### Calculated mean nearest-neighbour distance, formation energy and minimum optical phonon frequency of crystals of three elements

For each of 9 crystals of three elements, the table lists the mean nearest-neighbour distance, formation energy and minimum optical phonon frequency. These are computed values, obtained with SevenNet-l3i5 as implemented in SevenNet.

<table>
<tr><th>crystal</th><th>structure</th><th>mean nearest-neighbour distance (Å)</th><th>formation energy (eV/atom)</th><th>min. optical phonon at Γ (cm⁻¹)</th></tr>
<tr><td>RuSi3O8</td><td>Immm</td><td>1.81</td><td>-2.086</td><td>183</td></tr>
<tr><td>TaSbO5</td><td>Amm2</td><td>1.94</td><td>-2.016</td><td>35</td></tr>
<tr><td>FeCo3B2</td><td>Fmm2</td><td>2.13</td><td>-0.316</td><td>65</td></tr>
<tr><td>Ta7CrN8</td><td>P-3m1</td><td>2.22</td><td>-0.851</td><td>-242</td></tr>
<tr><td>CoNiCu4</td><td>R-3m</td><td>2.35</td><td>0.482</td><td>-26</td></tr>
<tr><td>Na2OsS4</td><td>P-62m</td><td>2.50</td><td>-0.429</td><td>-34</td></tr>
<tr><td>Al5NiCu</td><td>Cm</td><td>2.53</td><td>-0.263</td><td>106</td></tr>
<tr><td>Cu6PtRh</td><td>P-6m2</td><td>2.60</td><td>-0.061</td><td>67</td></tr>
<tr><td>TiAl2Mo</td><td>Amm2</td><td>2.75</td><td>-0.229</td><td>-55</td></tr>
</table>

The mean nearest-neighbour distance ranges from 1.81 Å for RuSi3O8 to 2.75 Å for TiAl2Mo. In most cases, the crystals with a higher formation energy are also those with a larger mean nearest-neighbour distance. Compare CoNiCu4 with Al5NiCu. The formation energy of CoNiCu4 is higher (0.482 eV/atom against -0.263 eV/atom), while its mean nearest-neighbour distance is smaller (2.35 Å against 2.53 Å), contrary to the tendency. By convention, imaginary phonon frequencies are listed in the table as negative numbers. Any such entry indicates that the structure, as built here, is not stable.